## Calculated electron affinity, ionisation energy and mean nearest-neighbour distance for films with (0001) faces

For 10 films with (0001) faces, the table reports the electron affinity, ionisation energy and mean nearest-neighbour distance. These are calculated values: GPAW was used with r2SCAN throughout.

| crystal | crystal structure | film | electron affinity (eV) | ionisation energy (eV) | mean nearest-neighbour distance (Å) |
|---|---|---|---|---|---|
| Si2Ge2F(0001) | – | 13 Å, H-capped, F at the surface | 6.7 | 7.42 | 2.1283 |
| Ge4Br(0001) | – | 13 Å, H-capped, Br at the surface | 5.6 | 5.73 | 2.4072 |
| Si2Ge2Cl(0001) | – | 13 Å, H-capped, Cl at the surface | 5.4 | 6.14 | 2.2909 |
| Si2Ge2Br(0001) | – | 13 Å, H-capped, Br at the surface | 5.0 | 5.63 | 2.3527 |
| B6P(0001) | R-3m | 7.9 Å | 4.2 | 5.70 | 1.7251 |
| Bi(0001) | R-3m | 3.9 Å | 4.1 | 4.84 | 3.0848 |
| GaAs(0001) | R-3m | 6.7 Å | 3.6 | 4.75 | 2.3799 |
| GaP(0001) | R-3m | 6.4 Å | 2.8 | 5.04 | 2.2606 |
| HfC(0001) | P6_3/mmc | 4.6 Å | 2.7 | 3.90 | 2.1556 |
| Na3Sb(0001) | P6_3/mmc | 14.3 Å | 1.9 | 2.87 | 3.0976 |

Crystals with a higher ionisation energy mostly have a larger electron affinity as well, though not in every case. Si2Ge2Cl(0001) and Ge4Br(0001) go against this tendency. The ionisation energy of Si2Ge2Cl(0001) (6.14 eV) is higher than that of Ge4Br(0001) (5.73 eV), yet its electron affinity (5.4 eV) is smaller than the electron affinity of Ge4Br(0001) (5.6 eV).